### Table of maximum zone-centre phonon frequency without LO shift, density, volume per atom and minimum optical phonon frequency for crystals of space group P3 that contain oxygen

Below are maximum zone-centre phonon frequency without LO shift, density, volume per atom and minimum optical phonon frequency for 8 crystals of space group P3 that contain oxygen. They come from calculations with SevenNet-0, carried out in SevenNet.

```
crystal	max. phonon at Γ, no LO shift (cm⁻¹)	density (g/cm³)	volume per atom (Å³)	min. optical phonon at Γ (cm⁻¹)
Si3SnO8	1177	2.54	18.03	-47.7
TiSi2SnO8	1143	2.48	19.55	-31.3
HfSi2SnO8	1127	3.28	20.30	-35.1
SiGe2SnO8	1091	3.05	19.07	-83.8
HfSiGe2O8	1086	3.30	20.09	-78.0
WSiGe2O8	1018	3.21	20.94	-121.2
Na2PBrO8	985	1.49	26.40	-58.2
Na2PIO8	979	1.62	28.42	-79.5
```

There is a tendency for the volume per atom to go down as the maximum zone-centre phonon frequency without LO shift goes up, with some exceptions. For TiSi2SnO8 and SiGe2SnO8 the order is different: TiSi2SnO8 has the higher maximum zone-centre phonon frequency without LO shift (1143 cm⁻¹ versus 1091 cm⁻¹), while its volume per atom (19.55 Å³) is larger than that of SiGe2SnO8 (19.07 Å³). Among the 4 crystals that contain tin, the mean volume per atom is 19.24 Å³, compared with 23.96 Å³ for the remaining ones.

A reminder on reading the phonon table: frequencies given as negative numbers are imaginary frequencies, and they show that the structure is unstable in this form.